# Crystals of space group Cmmm that contain oxygen compared by band gap and volume per atom

We calculated the band gap and volume per atom of 9 crystals of space group Cmmm that contain oxygen with r2SCAN+rVV10. The calculations used VASP 6.6.1. The table gives the results. Unlike the other columns, the mean atomic mass needs no calculation. The formula gives it.

| crystal | band gap (eV) | mean atomic mass (u) | volume per atom (Å³) |
|---|---|---|---|
| HfGe3O8 | 2.60 | 44 | 10.119 |
| SnSiO4 | 3.03 | 35 | 9.816 |
| Ge3SnO8 | 1.96 | 39 | 10.009 |
| Mg3ZnO4 | 4.23 | 25 | 9.306 |
| Zr2TiPb3O9 | 2.93 | 66 | 13.582 |
| SiGe3O8 | 3.02 | 31 | 8.959 |
| ZrSnO4 | 2.81 | 46 | 12.452 |
| BaSrHf2O6 | 4.20 | 68 | 14.008 |
| Ta2O5 | 2.64 | 63 | 13.803 |

No clear trend connects the mean atomic mass with the band gap in this set.